In this section we look at 7 crystals of space group P-4m2 that contain antimony, whose lattice parameter a and density were calculated with PBEsol in VASP and are given in the table below. Unlike the other columns, the mean atomic mass is not calculated but simply read off from the formula.

```json
[
  {"crystal": "Ni2SbBr", "a (Å)": 3.374, "mean atomic mass (u)": 79.8, "density (g/cm³)": 6.7},
  {"crystal": "Al4Sb3As", "a (Å)": 4.282, "mean atomic mass (u)": 68.5, "density (g/cm³)": 4.1},
  {"crystal": "AlInSbN", "a (Å)": 3.617, "mean atomic mass (u)": 69.4, "density (g/cm³)": 5.7},
  {"crystal": "Ga4Sb3N", "a (Å)": 4.040, "mean atomic mass (u)": 82.3, "density (g/cm³)": 5.9},
  {"crystal": "Al4Sb3P", "a (Å)": 4.239, "mean atomic mass (u)": 63.0, "density (g/cm³)": 3.9},
  {"crystal": "Al4Sb3N", "a (Å)": 4.057, "mean atomic mass (u)": 60.9, "density (g/cm³)": 4.5},
  {"crystal": "Ti2CuSb3", "a (Å)": 3.751, "mean atomic mass (u)": 87.4, "density (g/cm³)": 7.6}
]
```

The density is highest for Ti2CuSb3, where it reaches 7.6 g/cm³, and lowest for Al4Sb3P, where it comes to 3.9 g/cm³. On the whole, crystals with a higher mean atomic mass also tend to have a higher density, although the trend is not without exceptions.

Looking closely, Al4Sb3As and Al4Sb3N do not fit the pattern. The mean atomic mass is 68.5 u for Al4Sb3As and 60.9 u for Al4Sb3N, while the density is 4.1 g/cm³ for Al4Sb3As and 4.5 g/cm³ for Al4Sb3N, so the density of Al4Sb3As is lower. One might expect Al4Sb3As, with its heavier atoms, to be denser than Al4Sb3N. It is less dense because its volume per atom is 27.640 Å³, compared with 22.720 Å³ for Al4Sb3N, and density is the mean atomic mass divided by this volume. Compare Al4Sb3As with AlInSbN: their mean atomic mass is almost the same, 68.5 u against 69.4 u, while their density stands well apart, 4.1 g/cm³ against 5.7 g/cm³.